# Lattice parameter a and formation energy of crystals with the antifluorite structure from calculation

Covered here: 10 crystals with the antifluorite structure, each with its lattice parameter a and formation energy as calculated by PBEsol in VASP 6.6.1.

| crystal | a (Å) | formation energy (eV/atom) |
|---|---|---|
| V2Co | 5.4768 | 0.37 |
| Ti2Co | 5.7129 | -0.04 |
| Mg2Ni | 6.0731 | 0.09 |
| Ag2Ru | 6.1060 | 1.16 |
| Mg2Pt | 6.2156 | -0.56 |
| In2Pt | 6.3732 | -0.48 |
| Zn2Pb | 6.5187 | 0.33 |
| Mg2Cd | 6.6608 | 0.04 |
| Mg2Sn | 6.7417 | -0.22 |
| In2Ge | 6.7742 | 0.11 |

At 1.16 eV/atom, the formation energy of Ag2Ru is the highest listed. Mg2Pt sits at the other end with -0.56 eV/atom. Between lattice parameter a and formation energy, the table shows no evident link. Similar lattice parameter a need not mean similar formation energy: Mg2Ni (6.0731 Å, 0.09 eV/atom) and Ag2Ru (6.1060 Å, 1.16 eV/atom) show this.